The table lists the lattice parameter a and elastic constant C12 of 14 crystals of the CsCl type, which we calculate with EAM in LAMMPS.

| crystal | a (Å) | C12 (GPa) |
|---|---|---|
| MgAu | 3.3670 | 103.2 |
| TiPd | 3.2247 | 147.9 |
| TaCo | 3.0470 | 166.6 |
| FeCo | 2.8333 | 171.0 |
| TiAg | 3.2941 | 125.7 |
| TaMo | 3.2220 | 170.2 |
| AgPb | 3.5906 | 66.0 |
| MgAg | 3.4010 | 76.5 |
| CoMo | 3.0149 | 151.2 |
| WMo | 3.1681 | 199.1 |
| TiCu | 3.0857 | 109.7 |
| TiMo | 3.1995 | 134.1 |
| TiAu | 3.3062 | 131.1 |
| CoAg | 3.0509 | 133.7 |

The elastic constant C12 ranges from 66.0 GPa for AgPb to 199.1 GPa for WMo. As a tendency, the table pairs a higher elastic constant C12 with a smaller lattice parameter a.

TiPd and TiCu go against this tendency. The elastic constant C12 of TiPd is higher (147.9 GPa against 109.7 GPa), yet its lattice parameter a is larger (3.2247 Å against 3.0857 Å). With one element moving down its group, the elastic constant C12 rises each time, as the series TiCu 109.7 GPa, TiAg 125.7 GPa, TiAu 131.1 GPa shows.